Computed distance to the site's neighbours, maximum gap near the Fermi level and change in volume per atom of phosphorus-doped crystals that contain carbon

This table holds the distance to the site's neighbours, maximum gap near the Fermi level and change in volume per atom that I calculated for 19 phosphorus-doped crystals that contain carbon. The calculations were done with PBEsol in VASP.

```
crystal  crystal structure                                                                defect  mean distance to neighbours (Å)  max. gap near the Fermi level (eV)  change in volume (%)
CuSeCN                 R3m                                             P-doped, cell of 32 atoms                            1.733                                1.69                  -2.0
Si2GeC               I-42d                                             P-doped, cell of 32 atoms                            2.326                                0.21                  -1.2
Si6GeC5                 R3                                             P-doped, cell of 48 atoms                            2.198                                1.40                  -0.8
SiSnC2                P3m1                                             P-doped, cell of 32 atoms                            1.917                                0.67                  -0.5
TiSi4C5                R3m                                             P-doped, cell of 40 atoms                            1.840                                1.42                  -0.4
CaC2                  C2/c                                             P-doped, cell of 24 atoms                            1.620                                1.21                   0.5
Si3SnC4                R3m    P-doped, −0.5% biaxial strain in the (111) plane, cell of 32 atoms                            2.226                                1.16                   1.4
SiC3                   R3m  P-doped, −0.75% biaxial strain in the (0001) plane, cell of 28 atoms                            1.941                                0.67                   2.3
NbInC2              P6_3mc                                             P-doped, cell of 32 atoms                            2.426                                0.29                   2.4
C                 P6_3/mmc                                             P-doped, cell of 48 atoms                            1.712                                2.55                   2.6
Si4SnC5                I-4                                             P-doped, cell of 40 atoms                            2.201                                1.36                   2.8
SiCO4               I4_1md                                             P-doped, cell of 24 atoms                            1.607                                1.52                   3.0
Si5SnC6               P31m                                             P-doped, cell of 36 atoms                            2.205                                2.05                   3.3
SiSn5C6               P31m                                             P-doped, cell of 36 atoms                            2.439                                1.21                   3.3
TiSiC2              P6_3mc                                             P-doped, cell of 32 atoms                            2.256                                0.65                   3.4
Si7SnC8                 Cm                                             P-doped, cell of 32 atoms                            2.192                                0.78                   3.6
SnC                 P6_3mc                                             P-doped, cell of 32 atoms                            2.454                                0.53                   3.7
NaCNO                  R3m                                             P-doped, cell of 32 atoms                            1.585                                3.26                   5.9
Be2C          antifluorite                                             P-doped, cell of 24 atoms                            2.083                                0.39                   8.4
```

Of all the crystals, P-doped Be2C has the largest change in volume per atom, at 8.4 %, and P-doped CuSeCN has the smallest, at -2.0 %. I see no clear relation between the distance to the site's neighbours and the change in volume per atom in this table. With distances to the site's neighbours of 1.733 Å and 1.712 Å, P-doped CuSeCN and P-doped C are nearly alike in this respect, but not in change in volume per atom, which is -2.0 % and 2.6 %.